Maximum atomic spin moment, density of states near the Fermi level and degree of spin polarisation near the Fermi level computed for crystals that contain gallium

The table lists the maximum atomic spin moment, density of states near the Fermi level and degree of spin polarisation near the Fermi level of 6 crystals that contain gallium. All values were calculated with PBE in the unnamed plane-wave code. The crystal structures were relaxed beforehand with PBEsol.

```
crystal	structure	max. spin moment of an atom (μB)	DOS within 0.2 eV of the Fermi level (states/eV per atom)	degree of spin polarisation (%)
Ga2FeTe4	P-42m	2.99	0.35	48.2
GaFe3	Cu3Au type	2.36	0.50	14.4
MnGaFeAs	P2_1	1.87	0.63	57.4
MnGaNi2	Heusler	3.22	0.68	33.1
BaTiGa4	P6/mmm	0.69	0.82	30.0
GaCo2Pt2Ge	P-6m2	1.26	0.84	42.8
```

The degree of spin polarisation near the Fermi level varies without a clear dependence on the density of states near the Fermi level. At 57.4 %, the degree of spin polarisation near the Fermi level of MnGaFeAs is the highest in the set. At 14.4 %, that of GaFe3 is the lowest.